**Band gap, surface energy and electron affinity for films that contain bromine**

For 14 films that contain bromine, the band gap, surface energy and electron affinity were calculated in the unnamed code at the r2SCAN level and are listed in the table.

```
crystal             crystal structure    film  band gap (eV)  surface energy (J/m²)  electron affinity (eV)
LiBr(001)                   rock salt   8.3 Å           5.69                   0.16                     1.2
Ca2BrCl3(11-20)                 P-6m2   4.7 Å           5.39                   0.13                     1.6
CsCaBr3(10-10)               P6_3/mmc  20.0 Å           4.88                   0.08                     1.5
CaBr2(001)                     rutile   6.6 Å           4.77                   0.40                     1.7
RbBrO3(11-20)                     R3m  12.3 Å           4.60                   0.22                     2.3
KBrO3(11-20)                      R3m  11.8 Å           4.58                   0.20                     2.2
LiCuBrCl(11-20)                  P3m1   7.8 Å           2.78                   0.13                     2.6
CsIBr2(10-10)                    R-3m  11.1 Å           2.13                   0.11                     4.0
Rb2SiI5Br(100)                   I4mm   3.9 Å           1.35                   0.11                     4.5
BiSb2I2Br(100)                   P2_1   8.7 Å           1.31                   0.02                     4.2
RbPb2AsBr2(11-20)               P-6m2   8.6 Å           1.04                   0.26                     3.2
GaAgBrN(11-20)                    R3m  10.0 Å           0.83                   0.27                     5.5
Zn6As3BrCl2(10-10)               P31m  18.5 Å           0.66                   0.13                     4.2
PbSbS2Br(100)                    C2/m   6.8 Å           0.58                   0.27                     4.8
```

CaBr2(001) has the highest surface energy, at 0.40 J/m². BiSb2I2Br(100) has the lowest, at 0.02 J/m². In this set, the band gap does not follow the surface energy in any clear way. Crystals that contain iodine (3 of them) average 0.08 J/m² in surface energy, compared with 0.20 J/m² for the remaining entries.